### Calculated lattice parameter c, elastic constant C13 and maximum zone-centre phonon frequency without LO shift for crystals of space group R3 that contain arsenic

The data set contains 6 crystals of space group R3 that contain arsenic. For each, the lattice parameter c, elastic constant C13 and maximum zone-centre phonon frequency without LO shift were calculated with SevenNet-0, using SevenNet 0.13.0.

```
crystal     c (Å)  C13 (GPa)  max. phonon at Γ, no LO shift (cm⁻¹)
Li2NbAsO6  14.357      14.76                                   706
In3AsO6    14.569      62.28                                   581
Al6AsP5    19.203      56.56                                   393
In6AsP5    20.709      34.75                                   318
Ga6AsP5    19.250      46.96                                   318
Ga5InAs6   20.258      33.23                                   217
```

Values of the maximum zone-centre phonon frequency without LO shift lie between 217 cm⁻¹, for Ga5InAs6, and 706 cm⁻¹, for Li2NbAsO6. Across the table, the lattice parameter c mostly falls as the maximum zone-centre phonon frequency without LO shift rises, though not in every case.

One case that departs from this is In6AsP5, whose maximum zone-centre phonon frequency without LO shift of 318 cm⁻¹ exceeds the 217 cm⁻¹ of Ga5InAs6, while its lattice parameter c of 20.709 Å is larger than the 20.258 Å of Ga5InAs6. Averaged over the 3 crystals that contain phosphorus, the maximum zone-centre phonon frequency without LO shift is 343 cm⁻¹, while the remaining crystals average 501 cm⁻¹.